### Computed mean nearest-neighbour distance, band gap and formation energy across crystals that contain magnesium

None of the values below were measured. The mean nearest-neighbour distance, band gap and formation energy of these 9 crystals that contain magnesium were calculated with r2SCAN in VASP. Mean atomic mass comes straight from the formula rather than from the calculations.

<table>
<tr><th>crystal</th><th>mean atomic mass (u)</th><th>mean nearest-neighbour distance (Å)</th><th>band gap (eV)</th><th>formation energy (eV/atom)</th></tr>
<tr><td>Mg2ZnO3 (P6_3/mmc)</td><td>27</td><td>2.0071</td><td>2.756</td><td>−2.519</td></tr>
<tr><td>Mg5ZnO6 (C2/m)</td><td>24</td><td>2.0954</td><td>4.427</td><td>−2.795</td></tr>
<tr><td>LiMgPdSn (P4_222)</td><td>64</td><td>2.7720</td><td>0.000</td><td>−0.530</td></tr>
<tr><td>MgCd3 (Cu3Au type)</td><td>90</td><td>3.1002</td><td>0.000</td><td>−0.047</td></tr>
<tr><td>MgSnS2 (Pmmm)</td><td>52</td><td>2.6801</td><td>0.000</td><td>−0.961</td></tr>
<tr><td>Na2MgPb (P6_3/mmc)</td><td>69</td><td>3.1309</td><td>0.000</td><td>−0.252</td></tr>
<tr><td>Ca2MgS3 (Immm)</td><td>33</td><td>2.7144</td><td>3.066</td><td>−2.158</td></tr>
<tr><td>Mg2ZnTe3 (P-3m1)</td><td>83</td><td>2.9235</td><td>0.000</td><td>−0.704</td></tr>
<tr><td>MgAuP (P4/nmm)</td><td>84</td><td>2.6067</td><td>0.000</td><td>−0.263</td></tr>
</table>

By and large, the larger the mean nearest-neighbour distance, the higher the formation energy. The tendency has exceptions, among them Ca2MgS3 and MgAuP. Although the mean nearest-neighbour distance of Ca2MgS3 is larger, at 2.7144 Å against 2.6067 Å, its formation energy is lower: −2.158 eV/atom against −0.263 eV/atom. Although MgSnS2 and Ca2MgS3 share nearly the same mean nearest-neighbour distance (2.6801 Å and 2.7144 Å), they differ clearly in formation energy, with −0.961 eV/atom and −2.158 eV/atom. Looking at mean nearest-neighbour distance alone, Na2MgPb leads with 3.1309 Å, and Mg2ZnO3 trails with 2.0071 Å.